Overview of the minimum direct gaps of crystals of space group Cmc2_1

The following table contains calculated minimum direct gaps for 10 crystals of space group Cmc2_1. The calculations were done with HSE06@PBE in GPAW 26.7.0. Prior to these calculations, the crystal structures were relaxed with rev-vdW-DF2. The mean atomic mass in the table is not a result of the calculations but follows directly from the chemical formula.

| crystal | mean atomic mass (u) | minimum direct gap (eV) |
|---|---|---|
| GeSnSe2 | 87.32 | 0.38 |
| HfGeTe4 | 126.92 | 0.67 |
| GeSnS2 | 63.86 | 1.57 |
| Sn2SbS2Br3 | 82.88 | 1.57 |
| SnO | 67.35 | 2.40 |
| GePbO2 | 77.96 | 2.57 |
| AsN | 44.46 | 2.61 |
| MgGeO2 | 32.23 | 3.36 |
| HBr | 40.46 | 5.86 |
| HCl | 18.23 | 7.25 |

The minimum direct gap ranges from 0.38 eV for GeSnSe2 to 7.25 eV for HCl. In general, the minimum direct gap is smaller where the mean atomic mass is higher, though not in every case.

This does not hold for GePbO2 and GeSnS2. Although the mean atomic mass of GePbO2 is higher (77.96 u compared with 63.86 u), its minimum direct gap of 2.57 eV is larger than the 1.57 eV of GeSnS2. The 4 crystals that contain tin have a mean minimum direct gap of 1.48 eV, compared with 3.72 eV for the others.